### Calculated formation energies of crystals of space group Pbam

We calculated the formation energies of 20 crystals of space group Pbam. The method was PBE, and the program was VASP 6.6.1. The mean atomic mass comes from the formula alone, not from the calculations.

```json
[
  {"crystal": "VB2C2", "formation energy (eV/atom)": -0.067, "mean atomic mass (u)": 19.3},
  {"crystal": "ScMnB3C", "formation energy (eV/atom)": -0.495, "mean atomic mass (u)": 24.1},
  {"crystal": "Y2CrB6C4", "formation energy (eV/atom)": -0.015, "mean atomic mass (u)": 26.4},
  {"crystal": "Zr2MnB10", "formation energy (eV/atom)": -0.292, "mean atomic mass (u)": 26.6},
  {"crystal": "YVB4", "formation energy (eV/atom)": -0.713, "mean atomic mass (u)": 30.5},
  {"crystal": "YFeB4", "formation energy (eV/atom)": -0.618, "mean atomic mass (u)": 31.3},
  {"crystal": "TbCrB4", "formation energy (eV/atom)": -0.659, "mean atomic mass (u)": 42.4},
  {"crystal": "HoCrB4", "formation energy (eV/atom)": -0.683, "mean atomic mass (u)": 43.4},
  {"crystal": "ErCrB4", "formation energy (eV/atom)": -0.692, "mean atomic mass (u)": 43.7},
  {"crystal": "LuFeB4", "formation energy (eV/atom)": -0.662, "mean atomic mass (u)": 45.7},
  {"crystal": "HfNiB4", "formation energy (eV/atom)": -0.551, "mean atomic mass (u)": 46.7},
  {"crystal": "Zn2Ni2RhC2", "formation energy (eV/atom)": 0.420, "mean atomic mass (u)": 53.6},
  {"crystal": "PrCoP4", "formation energy (eV/atom)": -0.493, "mean atomic mass (u)": 54.0},
  {"crystal": "Ga2Ni5P", "formation energy (eV/atom)": -0.389, "mean atomic mass (u)": 58.0},
  {"crystal": "Ba2SnO4", "formation energy (eV/atom)": -2.255, "mean atomic mass (u)": 65.3},
  {"crystal": "Sc2Co2Os3C4", "formation energy (eV/atom)": 0.207, "mean atomic mass (u)": 75.1},
  {"crystal": "MnW2B2", "formation energy (eV/atom)": -0.413, "mean atomic mass (u)": 88.8},
  {"crystal": "CoRh4Pb2P", "formation energy (eV/atom)": -0.044, "mean atomic mass (u)": 114.5},
  {"crystal": "Pr3Tm2Cd4Ni2", "formation energy (eV/atom)": -0.358, "mean atomic mass (u)": 120.7},
  {"crystal": "Er5In4Ni2", "formation energy (eV/atom)": -0.533, "mean atomic mass (u)": 128.5}
]
```

The formation energy is highest for Zn2Ni2RhC2 (0.420 eV/atom) and lowest for Ba2SnO4 (-2.255 eV/atom). For these crystals, the mean atomic mass and the formation energy do not seem to be related. Split the table in two. The 5 crystals that contain carbon have a mean formation energy of 0.010 eV/atom. The remaining ones average -0.624 eV/atom.